VASP calculations with r2SCAN provided the density of states near the Fermi level and work function of the 10 films with (010) faces that contain silicon in the table. Structural relaxation preceded these calculations and was performed with PBEsol.

| crystal | crystal structure | film | DOS within 0.2 eV of the Fermi level (states/eV per atom) | work function (eV) |
|---|---|---|---|---|
| Zr3Ru2WSi3(010) | Amm2 | 17.7 Å | 0.47 | 3.97 |
| CoPtSiGe(010) | Pmc2_1 | 12.1 Å | 0.32 | 4.65 |
| ScCoSi(010) | Pnma | 4.0 Å | 0.83 | 3.36 |
| TiWSi4(010) | Amm2 | 8.4 Å | 0.53 | 4.67 |
| NiSi(010) | Pmmn | 6.5 Å | 0.32 | 4.91 |
| TiTaSi2(010) | P-6m2 | 4.4 Å | 0.84 | 3.46 |
| PdPtSi2(010) | Pmn2_1 | 11.1 Å | 0.28 | 4.92 |
| HfTaSi(010) | Ima2 | 6.3 Å | 0.88 | 3.50 |
| PdSi(010) | Pnma | 5.2 Å | 0.39 | 4.62 |
| Ni2Pd2Si3Ge(010) | – | 11 Å, Ge at the surface | 0.41 | 4.70 |

The highest and lowest values of the density of states near the Fermi level are those of HfTaSi(010) (0.88 states/eV per atom) and PdPtSi2(010) (0.28 states/eV per atom). Where the work function is larger, the density of states near the Fermi level is mostly lower. TiWSi4(010) departs from this tendency: its work function is larger than that of PdSi(010) (4.67 eV against 4.62 eV), yet its density of states near the Fermi level is higher (0.53 states/eV per atom against 0.39 states/eV per atom). The tendency is also not followed by HfTaSi(010) relative to ScCoSi(010): with a larger work function (3.50 eV as opposed to 3.36 eV), HfTaSi(010) has a higher density of states near the Fermi level (0.88 states/eV per atom as opposed to 0.83 states/eV per atom). Averaged over the 3 crystals that contain palladium, the density of states near the Fermi level is 0.36 states/eV per atom. Over the other crystals it is 0.60 states/eV per atom.